Calculated mean nearest-neighbour distance and band gap: films that contain sodium

Each row holds one of 11 films that contain sodium. The columns give mean nearest-neighbour distance and band gap. The values come from calculations with LDA in SIESTA.

| crystal | crystal structure | film | mean nearest-neighbour distance (Å) | band gap (eV) |
|---|---|---|---|---|
| Na3P(0001) | P6_3/mmc | 4.4 Å | 2.815 | 0.677 |
| Na11Ag4Bi5(110) | – | 13 Å, Ag at the surface | 3.018 | 0.000 |
| NaSnP(11-20) | P6_3mc | 5.8 Å | 2.613 | 0.911 |
| NaCl(001) | rock salt | 8.4 Å | 2.721 | 5.295 |
| Na2Te(311) | antifluorite | 8.7 Å | 2.893 | 1.422 |
| NaLiFe2As2(100) | – | 8 Å, Na at the surface | 2.411 | 0.000 |
| Na3Bi(110) | – | 13 Å, Na at the surface | 3.167 | 0.000 |
| KNa2Bi(10-10) | – | 9 Å, K at the surface | 3.034 | 0.000 |
| NaTlF2(11-20) | R-3m | 3.5 Å | 2.210 | 4.178 |
| Na11Au4Bi5(110) | – | 13 Å, Au at the surface | 2.993 | 0.000 |
| NaBiF4(11-20) | R-3m | 4.0 Å | 2.208 | 4.229 |

At 3.167 Å, Na3Bi(110) has the largest mean nearest-neighbour distance in the table. At the other end stands NaBiF4(11-20), with 2.208 Å. In most pairs of crystals, the one with the larger mean nearest-neighbour distance has the smaller band gap. One exception is Na2Te(311). Its mean nearest-neighbour distance of 2.893 Å exceeds the 2.411 Å of NaLiFe2As2(100). Its band gap, 1.422 eV, is nevertheless larger than the 0.000 eV of NaLiFe2As2(100).